The unnamed code was used with rVV10 to calculate formation energy and Fermi velocity. The calculations cover 6 crystals that contain cobalt. The table below gives the results.

\begin{tabular}{lrr}
\hline
crystal & formation energy (eV/atom) & mean Fermi velocity (×10⁵ m/s) \\
\hline
CoBN2 (P-6m2) & 0.118 & 5.619 \\
CoCuSe2 (P-4m2) & -0.053 & 2.516 \\
Al2Co (CdI2 type) & -0.220 & 4.661 \\
CoCuAgSn (Pmmm) & 0.197 & 3.421 \\
Al2CoAg (P4/mmm) & -0.312 & 6.681 \\
ThCo2 (P6/mmm) & -0.261 & 1.320 \\
\hline
\end{tabular}

The formation energy is highest for CoCuAgSn (0.197 eV/atom) and lowest for Al2CoAg (−0.312 eV/atom). No clear tendency links the Fermi velocity to the formation energy in these data.